## Density and density of states near the Fermi level computed for crystals that contain chromium

Below you will find 7 crystals that contain chromium, each with its density and density of states near the Fermi level as calculated in VASP 6.6.1 with r2SCAN.

| crystal | structure | density (g/cm³) | DOS within 0.2 eV of the Fermi level (states/eV per atom) |
|---|---|---|---|
| Na2TiCrO6 | P4/mmm | 3.77 | 0.242 |
| CrTeO6 | P4/mmm | 4.58 | 0.234 |
| CrWN2 | Pmm2 | 11.94 | 0.627 |
| Sr2CrGeO6 | Fm-3m | 5.88 | 0.365 |
| Cr3Pt | P6_3/mmc | 11.62 | 0.998 |
| CrSi2 | fluorite | 3.88 | 0.381 |
| Cr2FeRuN | P4/mmm | 8.64 | 1.128 |

- On the whole, the density of states near the Fermi level goes up with the density: where the density is higher, the density of states near the Fermi level is mostly higher too.
- Compare CrWN2 with Cr2FeRuN: the density is 11.94 g/cm³ for CrWN2 and 8.64 g/cm³ for Cr2FeRuN, so CrWN2 has the higher density. Even so, its density of states near the Fermi level of 0.627 states/eV per atom is lower than the 1.128 states/eV per atom of Cr2FeRuN.
- The 3 crystals that contain oxygen have a mean density of 4.74 g/cm³, the others one of 9.02 g/cm³.
- Of the crystals in the table, CrWN2 has the highest density (11.94 g/cm³) and Na2TiCrO6 the lowest density (3.77 g/cm³).

These calculations say nothing about whether every one of these crystals can be synthesised, and some exist only on paper.